Results for crystals of space group R3 that contain fluorine: lattice parameter a and formation energy

This table collects the lattice parameter a and formation energy of 8 crystals of space group R3 that contain fluorine. Each value was calculated in SevenNet with SevenNet-0.

| crystal | a (Å) | formation energy (eV/atom) |
|---|---|---|
| Ba3Mg2HgB3O9F3 | 9.0268 | -2.7294 |
| Ba3CaMg2B3O9F3 | 9.1367 | -3.0107 |
| CsTlPb2F6 | 6.9058 | -2.3031 |
| CsNaPb2F6 | 6.5219 | -2.4742 |
| CsInPb2F6 | 6.9481 | -2.2731 |
| NaH6SO6F | 5.7651 | -1.1600 |
| Ba3Mg2ZnB3O9F3 | 8.9584 | -2.8630 |
| NaH6SeO6F | 5.9686 | -1.1317 |

- The lattice parameter a ranges from 5.7651 Å for NaH6SO6F to 9.1367 Å for Ba3CaMg2B3O9F3.
- Crystals with a larger lattice parameter a tend to have a lower formation energy.
- One counterexample is CsInPb2F6, whose lattice parameter a of 6.9481 Å is larger than that of CsNaPb2F6 (6.5219 Å). Its formation energy of -2.2731 eV/atom is nevertheless higher than the -2.4742 eV/atom found for CsNaPb2F6.
- The 3 crystals that contain boron have a mean lattice parameter a of 9.0406 Å, while the others average 6.4219 Å.